## Crystals of space group P31m that contain tellurium: band gap, density and lattice parameter a

VASP calculations with r2SCAN gave the band gap, density and lattice parameter a of the 12 crystals of space group P31m that contain tellurium tabulated below. The formula, not the calculation, gives the mean atomic mass.

```
crystal        mean atomic mass (u)  band gap (eV)  density (g/cm³)  a (Å)
CdHg5Te6                     156.75           0.00              7.3  8.040
Cd5HgTe6                     127.35           0.88              6.0  8.025
ZnHg5Te6                     152.83           0.00              7.4  7.941
ZnCd5Te6                     116.09           1.25              5.7  7.927
Cd3Te2Se                     111.90           0.90              5.6  7.855
Mg5ZnTe6                      79.38           2.81              4.0  7.845
Mg3Zn2CdTe6                   90.14           1.85              4.7  7.774
Cd3Te2S                      104.08           0.81              5.5  7.744
Zn6Te5Se                      92.44           1.63              5.6  7.378
Cd12Te2SeS9                   82.15           0.63              5.0  7.369
Zn6Te5S                       88.53           1.60              5.5  7.323
Zn6Cd6TeSe2S9                 68.37           1.48              4.8  7.018
```

Band gap and density tend to run opposite ways: a larger band gap mostly means a lower density. ZnCd5Te6 and Cd12Te2SeS9 run against the tendency. ZnCd5Te6 has the larger band gap, 1.25 eV against 0.63 eV, yet the higher density, 5.7 g/cm³ against 5.0 g/cm³.